Crystals of four elements, band gaps

Values for band gaps of 9 crystals of four elements come from PBEsol calculations run in GPAW. The crystal structures used here were relaxed with PBE first. Mean atomic mass comes straight from the formula, not from the calculations.

```
crystal             mean atomic mass (u)  band gap (eV)
InAgMo2O8 (I-4)                    45.22          0.805
Zr2HfNbO8 (Pmm2)                   48.49          0.000
ScTaSn2O6 (P4/mmm)                 55.93          1.519
KNaBi2O6 (R3)                      57.60          1.121
Be3GaBi2P (P-6m2)                  77.96          0.000
BaNiCuAs2 (I-4m2)                  81.88          0.000
Zn3CdTe2Se2 (Cmm2)                 90.21          0.554
CaAl4PbTe8 (P422)                  98.29          1.341
Ca4Ag2PbBi (R-3m)                  99.03          0.000
```

Sorting by the band gap does not sort the mean atomic mass in any clear way.